SevenNet was used to calculate mean nearest-neighbour distance and Debye temperature at the SevenNet-0+D3(BJ) level for 11 crystals of three elements, and the table reports the values obtained.

```json
[
  {"crystal": "YAlO3", "structure": "cubic perovskite", "mean nearest-neighbour distance (Å)": 1.998, "elastic Debye temperature (K)": 707.06},
  {"crystal": "Y2InN3", "structure": "Immm", "mean nearest-neighbour distance (Å)": 2.398, "elastic Debye temperature (K)": 465.49},
  {"crystal": "Zr3HfO8", "structure": "C2/c", "mean nearest-neighbour distance (Å)": 2.076, "elastic Debye temperature (K)": 416.07},
  {"crystal": "LuSbO4", "structure": "P2_12_12", "mean nearest-neighbour distance (Å)": 2.013, "elastic Debye temperature (K)": 399.02},
  {"crystal": "Mg5SeS4", "structure": "Imm2", "mean nearest-neighbour distance (Å)": 2.447, "elastic Debye temperature (K)": 343.12},
  {"crystal": "KTaO3", "structure": "R-3", "mean nearest-neighbour distance (Å)": 2.081, "elastic Debye temperature (K)": 309.86},
  {"crystal": "Al4SbAs3", "structure": "Cm", "mean nearest-neighbour distance (Å)": 2.468, "elastic Debye temperature (K)": 304.13},
  {"crystal": "MgMnS2", "structure": "P-4m2", "mean nearest-neighbour distance (Å)": 2.401, "elastic Debye temperature (K)": 300.00},
  {"crystal": "Al3Ga4As7", "structure": "P1", "mean nearest-neighbour distance (Å)": 2.450, "elastic Debye temperature (K)": 299.00},
  {"crystal": "MgCdSe2", "structure": "R3m", "mean nearest-neighbour distance (Å)": 2.587, "elastic Debye temperature (K)": 204.97},
  {"crystal": "HfPdGe", "structure": "half-Heusler", "mean nearest-neighbour distance (Å)": 2.627, "elastic Debye temperature (K)": 167.23}
]
```

Debye temperature and mean nearest-neighbour distance tend to move in opposite directions in this table. The tendency does not hold for Y2InN3 compared with LuSbO4. Although the Debye temperature of Y2InN3 is higher (465.49 K against 399.02 K), its mean nearest-neighbour distance, 2.398 Å, is larger than the 2.013 Å of LuSbO4. Of all entries, HfPdGe has the largest mean nearest-neighbour distance, 2.627 Å, and YAlO3 the smallest, 1.998 Å.